## Crystals that contain tin and their calculated density, formation energy, minimum direct gap and volume per atom

Calculations with LAK in VASP 6.6.1 yielded the density, formation energy, minimum direct gap and volume per atom of 11 crystals that contain tin, which are listed below.

```
crystal      structure  density (g/cm³)  formation energy (eV/atom)  minimum direct gap (eV)  volume per atom (Å³)
TiSnPb2O6         Pmm2            8.236                       -2.17                     2.90                13.650
Cu2WSnO6           R-3            7.778                       -1.65                     0.78                11.222
SnPb3S4           C2/m            6.520                       -0.69                     0.89                27.650
Ba2TiSnO6        Fm-3m            6.476                       -3.01                     3.40                13.775
SnPbB2O6           R-3            6.003                       -2.28                     4.80                12.270
SnSiO4         P-42_1m            5.878                       -2.32                     3.08                 9.924
GeSn2N4         P2_1/m            5.586                        0.05                     1.11                15.547
SiSn       zinc blende            4.295                        0.19                     1.13                28.377
CsSnBr3           Pnma            4.283                       -1.53                     3.06                38.097
SnS2             Fd-3m            4.192                       -0.52                     1.90                24.139
K2SnBr6         P4/mnc            3.808                       -1.51                     2.17                32.767
```

The largest minimum direct gap in the table is that of SnPbB2O6, at 4.80 eV, whereas Cu2WSnO6, at 0.78 eV, has the smallest. For most of the crystals, a larger minimum direct gap goes together with a lower formation energy. One departure from the trend involves SnS2 and Cu2WSnO6: SnS2 has the larger minimum direct gap of the two (1.90 eV versus 0.78 eV) but the higher formation energy (-0.52 eV/atom versus -1.65 eV/atom). A further exception is found for SiSn and SnPb3S4. Although SiSn has the larger minimum direct gap (1.13 eV against 0.89 eV), its formation energy is higher than that of SnPb3S4 (0.19 eV/atom against -0.69 eV/atom). For the 5 crystals that contain oxygen, the mean minimum direct gap amounts to 2.99 eV. The remaining crystals average 1.71 eV.

Some of the crystals considered here exist only on paper, and calculations of this type cannot show whether all of them can be made.